### Comparison of ionisation energy, electron affinity and band gap across films with (101) faces

Listed below are 9 films with (101) faces with their ionisation energy, electron affinity and band gap. All values were computed with PBEsol using the unnamed code.

```
crystal        crystal structure                    film  ionisation energy (eV)  electron affinity (eV)  band gap (eV)
Ge3Se2O4(101)                  –  7 Å, Se at the surface                   5.285                   4.630           0.66
Bi2TeO2(101)              I4/mmm                   3.8 Å                   4.621                   3.669           0.95
TeO2(101)               P4_12_12                   4.1 Å                   5.829                   3.660           2.17
TiO2(101)               I4_1/amd                   7.0 Å                   7.669                   4.845           2.82
GeO2(101)               P4_12_12                  12.3 Å                   8.422                   5.323           3.10
YVO4(101)                 I4_1/a                   4.6 Å                   6.977                   3.549           3.43
CaWO4(101)                I4_1/a                   9.5 Å                   6.144                   1.839           4.31
CaMoO4(101)               I4_1/a                   4.7 Å                   7.292                   2.908           4.38
SiO2(101)               P4_12_12                  12.3 Å                   8.314                   2.744           5.57
```

Where the electron affinity is larger, the band gap is mostly smaller. Compare GeO2(101) and Bi2TeO2(101). The electron affinity is larger for GeO2(101) (5.323 eV) than for Bi2TeO2(101) (3.669 eV), while the band gap is larger for GeO2(101) (3.10 eV) than for Bi2TeO2(101) (0.95 eV). No crystal in the table exceeds the electron affinity of GeO2(101), which is 5.323 eV. None falls below that of CaWO4(101), which is 1.839 eV.